Using PET-OMat-S as implemented in UPET, the density and lattice parameter a of 8 crystals of space group Pmma that contain oxygen were calculated. The results are shown below.

```
crystal  density (g/cm³)  a (Å)
TiSiO4             1.861   5.48
CrSeO6             2.956   7.12
TeSeO6             4.537   7.58
WMoO6              5.447   7.62
WSiO5              5.816   5.45
WMoO5              6.798   7.14
RuWO5              7.322   6.94
InAu3O2           10.272   7.51
```

The lattice parameter a ranges from 5.45 Å for WSiO5 to 7.62 Å for WMoO6. The density does not follow the lattice parameter a in any clear way here.